For 12 crystals of two elements, the maximum atomic spin moments below were computed with r2SCAN using VASP. The crystal structures were relaxed beforehand with PBE. Unlike the other columns, the mean atomic mass is fixed by the formula.

```json
[
  {"crystal": "SrV2", "structure": "P4_332", "mean atomic mass (u)": 63, "max. spin moment of an atom (μB)": 1.003},
  {"crystal": "AlCo", "structure": "Pmm2", "mean atomic mass (u)": 43, "max. spin moment of an atom (μB)": 1.673},
  {"crystal": "CrF3", "structure": "R-3c", "mean atomic mass (u)": 27, "max. spin moment of an atom (μB)": 2.867},
  {"crystal": "TbTe", "structure": "rock salt", "mean atomic mass (u)": 143, "max. spin moment of an atom (μB)": 5.581},
  {"crystal": "Ce2Zn17", "structure": "R-3m", "mean atomic mass (u)": 73, "max. spin moment of an atom (μB)": 0.842},
  {"crystal": "TbP", "structure": "rock salt", "mean atomic mass (u)": 95, "max. spin moment of an atom (μB)": 5.828},
  {"crystal": "Cr3Fe", "structure": "Fm-3m", "mean atomic mass (u)": 53, "max. spin moment of an atom (μB)": 2.035},
  {"crystal": "MnS", "structure": "NiAs type", "mean atomic mass (u)": 43, "max. spin moment of an atom (μB)": 4.231},
  {"crystal": "CoW7", "structure": "Im-3m", "mean atomic mass (u)": 168, "max. spin moment of an atom (μB)": 1.855},
  {"crystal": "MnZn", "structure": "CsCl type", "mean atomic mass (u)": 60, "max. spin moment of an atom (μB)": 3.828},
  {"crystal": "Fe5Cu3", "structure": "I4/mmm", "mean atomic mass (u)": 59, "max. spin moment of an atom (μB)": 2.847},
  {"crystal": "CoCu", "structure": "P4/nmm", "mean atomic mass (u)": 61, "max. spin moment of an atom (μB)": 1.848}
]
```

No clear link between maximum atomic spin moment and mean atomic mass appears in these values. CoW7 and CoCu almost match in maximum atomic spin moment (1.855 μB against 1.848 μB). Their mean atomic masses, 168 u and 61 u, do not.